## Calculated band gap and mean nearest-neighbour distance for sheets that contain tin

Here you will find 7 sheets that contain tin, each with its band gap and mean nearest-neighbour distance as calculated in VASP 6.6.1 at the TPSS level.

```
crystal    band gap (eV)  mean nearest-neighbour distance (Å)
Sn3Te2S4           0.869                                 2.65
Sn3TeSeS4          1.076                                 2.63
Sn3Se2S4           1.395                                 2.61
BaSnO2             0.000                                 2.36
SnPbO2             2.586                                 2.27
CdSn5O6            1.704                                 2.18
MgSn5O6            2.909                                 2.15
```

As a rule, the mean nearest-neighbour distance goes down as the band gap goes up, though not in every case. Sn3TeSeS4 does not fit this tendency. Its band gap is larger than that of BaSnO2 (1.076 eV against 0.000 eV), yet its mean nearest-neighbour distance is larger (2.63 Å against 2.36 Å). Sn3Te2S4 has the largest mean nearest-neighbour distance in the table, at 2.65 Å, and MgSn5O6 the smallest, at 2.15 Å.